For 9 films that contain hydrogen we list here the electron affinity, ionisation energy and minimum direct gap, which were obtained from calculations with HSE06@PBE, carried out in GPAW. Before these calculations were made, the structures had been relaxed with a different method, r2SCAN.

\begin{tabular}{lrrrrr}
\hline
crystal & crystal structure & film & electron affinity (eV) & ionisation energy (eV) & minimum direct gap (eV) \\
\hline
Cs3HF2(001) & Immm & 19.2 Å & 0.650 & 3.6 & 3.68 \\
NaH(001) & rock salt & 11.9 Å & 0.800 & 4.9 & 4.88 \\
SrHBr(100) & P4/nmm & 8.4 Å & 1.296 & 6.1 & 4.84 \\
Li4HN(001) & I4\_1/a & 4.9 Å & 1.296 & 3.3 & 2.09 \\
Li2HCl(11-20) & R-3m & 5.0 Å & 1.500 & 5.9 & 4.43 \\
Li4PH(001) & I4\_1/a & 12.1 Å & 1.773 & 3.8 & 2.24 \\
NaLiSiH6(110) & F-43m & 7.5 Å & 2.563 & 5.3 & 2.73 \\
AgHF2(11-20) & R-3m & 9.2 Å & 3.633 & 7.5 & 3.84 \\
CdHClO(11-20) & P6\_3mc & 5.5 Å & 4.070 & 8.5 & 4.53 \\
\hline
\end{tabular}

The largest electron affinity in the table belongs to CdHClO(11-20) and the smallest to Cs3HF2(001), the two values being 4.070 eV and 0.650 eV. A tendency can be seen between the two properties, in that a higher ionisation energy usually comes with a larger electron affinity. The tendency does not hold everywhere. Compared with Li4PH(001), SrHBr(100) has the higher ionisation energy (6.1 eV against 3.8 eV) but an electron affinity that is smaller, 1.296 eV against 1.773 eV.